# Computed ionisation energy, electron affinity and band gap for films that contain sulfur

Listed below are the ionisation energy, electron affinity and band gap of 13 films that contain sulfur, as calculated in SIESTA 5.4.2 with PBEsol. Structural relaxation had been carried out beforehand with r2SCAN, and the resulting structures were used without further change.

| crystal | crystal structure | film | ionisation energy (eV) | electron affinity (eV) | band gap (eV) |
|---|---|---|---|---|---|
| Cu2GeS3(010) | Imm2 | 5.5 Å | 4.987 | 4.8 | 0.1 |
| BaZrS3(100) | Pnma | 7.1 Å | 5.871 | 4.3 | 1.6 |
| CdBiS2Br(100) | C2/m | 19.9 Å | 4.926 | 4.1 | 0.8 |
| Cd5TeSe2S2(100) | I-4m2 | 4.3 Å | 5.455 | 3.7 | 1.7 |
| Sn3TeSeS(11-20) | P3m1 | 8.5 Å | 4.506 | 3.7 | 0.8 |
| Cu2S(001) | P4_32_12 | 13.0 Å | 4.607 | 3.6 | 1.0 |
| Zn5TeSeS3(010) | Imm2 | 7.9 Å | 5.242 | 3.5 | 1.8 |
| Lu4S5O(100) | C2 | 19.6 Å | 5.369 | 3.1 | 2.3 |
| ZnS(11-20) | wurtzite | 3.8 Å | 6.441 | 2.8 | 3.7 |
| NaS(11-20) | P6_3/mmc | 8.9 Å | 3.720 | 2.3 | 1.4 |
| SrSnS2(010) | P2_1/c | 11.7 Å | 3.838 | 2.2 | 1.6 |
| BaSnS2(010) | P2_1/c | 12.1 Å | 3.654 | 1.7 | 1.9 |
| CaSO4(100) | Cmcm | 3.5 Å | 6.926 | 1.5 | 5.4 |

As a general tendency, rather than a rule, the crystals with a larger band gap are those with a smaller electron affinity. The tendency does not hold for Cd5TeSe2S2(100) and NaS(11-20). The band gap is 1.7 eV for Cd5TeSe2S2(100) and 1.4 eV for NaS(11-20), but the electron affinity of Cd5TeSe2S2(100), 3.7 eV, is larger than the 2.3 eV of NaS(11-20). The same irregularity appears for Lu4S5O(100) relative to SrSnS2(010). Here Lu4S5O(100) has the larger band gap of the two, with 2.3 eV against 1.6 eV, and yet its electron affinity is larger, amounting to 3.1 eV as against 2.2 eV for SrSnS2(010). Among these crystals, the band gap is largest for CaSO4(100) (5.4 eV) and smallest for Cu2GeS3(010) (0.1 eV).